Fermi velocities in crystals that contain selenium

For 8 crystals that contain selenium I give here the Fermi velocities. The values come from my own calculations with PBE, run in FLEUR. Before these calculations I relaxed the crystal structures with a different method, PBEsol. The column of mean atomic mass needs no calculation, since the formula fixes it.

| crystal | mean Fermi velocity (×10⁵ m/s) | mean atomic mass (u) |
|---|---|---|
| TeSe (P4/mmm) | 14.68 | 103 |
| GaAgTeSe (P3m1) | 6.35 | 96 |
| CuSe (zinc blende) | 5.41 | 71 |
| ZnCdSe2 (R-3m) | 4.20 | 84 |
| Mn2SeO (R-3m) | 3.70 | 51 |
| Cd2SeO (R-3m) | 3.36 | 80 |
| CrFeTeSe (P3m1) | 3.12 | 79 |
| FeSe (NiAs type) | 2.86 | 67 |

I see a general tendency for the Fermi velocity to be higher in crystals whose mean atomic mass is higher. The tendency does not hold for Cd2SeO and CuSe: with 80 u the mean atomic mass of Cd2SeO is higher than the 71 u of CuSe, while the Fermi velocity of Cd2SeO, 3.36 ×10⁵ m/s, is lower than that of CuSe, 5.41 ×10⁵ m/s. I find the highest Fermi velocity for TeSe and the lowest for FeSe, at 14.68 ×10⁵ m/s and 2.86 ×10⁵ m/s respectively. A mean Fermi velocity of 8.05 ×10⁵ m/s for the 3 crystals that contain tellurium stands against a mean of 3.91 ×10⁵ m/s for all others.